## Volume per atom, formation energy and net spin moment per atom outside the frozen 4f shells of crystals of three elements: Calculated Values

The volume per atom, formation energy and net spin moment per atom outside the frozen 4f shells of 10 crystals of three elements were computed in VASP at the PBE level and are listed here.

| crystal | volume per atom (Å³) | formation energy (eV/atom) | net moment per atom, without frozen 4f (μB) |
|---|---|---|---|
| Er2Cr3Cu (Cmmm) | 19.2 | 0.29 | 0.000 |
| SmZnFe2 (Pnma) | 17.7 | 0.08 | 1.021 |
| Ho2Ni5Re4 (Ibam) | 15.1 | -0.01 | 0.000 |
| ErMn9Cd2 (P4/mbm) | 14.9 | 0.16 | 0.023 |
| Tm2Cr15Co2 (R-3m) | 13.3 | 0.23 | 0.089 |
| NdFeC2 (P4_1) | 13.2 | -0.19 | 0.000 |
| TmNi10Ge2 (P4/nmm) | 12.3 | -0.31 | 0.000 |
| TmCo4C (P6/mmm) | 11.9 | -0.18 | 0.476 |
| Ho3CrB7 (Cmcm) | 11.4 | -0.62 | 0.072 |
| TmCo12B6 (R-3m) | 9.8 | -0.35 | 0.369 |

Where the volume per atom is larger, the formation energy is usually higher too. The tendency fails for SmZnFe2 and Tm2Cr15Co2. Although SmZnFe2 has the larger volume per atom, 17.7 Å³ against 13.3 Å³, its formation energy of 0.08 eV/atom is lower than the 0.23 eV/atom of Tm2Cr15Co2.